Computed lattice parameter a and formation energy across crystals of the CsCl type

The following table gives lattice parameter a and formation energy for each of 9 crystals of the CsCl type, as calculated at the rSCAN level in GPAW 26.7.0.

| crystal | a (Å) | formation energy (eV/atom) |
|---|---|---|
| NbMo | 3.214 | −0.136 |
| LaMg | 3.982 | −0.131 |
| CsBr | 4.319 | −2.074 |
| KBr | 3.956 | −2.000 |
| CuSi | 2.986 | 0.430 |
| VCr | 2.897 | 0.054 |
| AlIr | 2.996 | −1.006 |
| RbBr | 4.119 | −2.025 |
| VRe | 3.023 | −0.413 |

The lattice parameter a ranges from 2.897 Å for VCr to 4.319 Å for CsBr. There is a general tendency for the formation energy to be lower in crystals whose lattice parameter a is larger.

Not every pair follows the rule. For LaMg the lattice parameter a is 3.982 Å and for AlIr it is 2.996 Å, yet the formation energy of LaMg (−0.131 eV/atom) is higher than that of AlIr (−1.006 eV/atom). Although LaMg and KBr are very close in lattice parameter a, at 3.982 Å and 3.956 Å, their values of the formation energy, −0.131 eV/atom and −2.000 eV/atom, are clearly apart.